# The volume per atom, refractive index and maximum zone-centre phonon frequency without LO shift of crystals that contain boron, calculated

The table gives volume per atom, refractive index and maximum zone-centre phonon frequency without LO shift for 15 crystals that contain boron, calculated with PBEsol in the unnamed plane-wave code.

```
crystal             volume per atom (Å³)  long-wavelength refractive index  max. phonon at Γ, no LO shift (cm⁻¹)
Ca3LiMgB3N6 (R-3m)                11.798                              2.15                               1761.64
B3BiO6 (C2)                       11.652                              1.86                               1461.72
KBe2BO3F2 (R32)                   11.870                              1.49                               1301.82
RbBe2BO3F2 (R32)                  12.584                              1.50                               1294.40
CsBe2BO3F2 (R32)                  13.547                              1.53                               1285.98
Ba3BPO3 (P6_3/mmc)                21.629                              2.29                               1189.87
Al2BN3 (P6_3mc)                    8.988                              2.20                               1163.64
Al2BN3 (P3m1)                      8.989                              2.20                               1161.08
Al5B3N8 (Pm)                       8.680                              2.21                                985.84
Ga2BP3 (Cmc2_1)                   16.755                              3.31                                702.23
BAs (zinc blende)                 13.549                              3.14                                690.22
LiAgB2S4 (I-4)                    15.123                              2.61                                670.71
LiAgB2Se4 (I-4)                   18.014                              2.80                                596.74
AgBSe2 (I-42d)                    18.592                              3.07                                578.75
LiAgB2Te4 (I-4)                   23.071                              3.13                                536.88
```

A higher refractive index tends to go with a lower maximum zone-centre phonon frequency without LO shift, though not in every case. Ca3LiMgB3N6 goes against this. Its refractive index is higher than that of RbBe2BO3F2 (2.15 against 1.50), yet its maximum zone-centre phonon frequency without LO shift is higher (1761.64 cm⁻¹ against 1294.40 cm⁻¹). The maximum zone-centre phonon frequency without LO shift ranges from 536.88 cm⁻¹ for LiAgB2Te4 to 1761.64 cm⁻¹ for Ca3LiMgB3N6.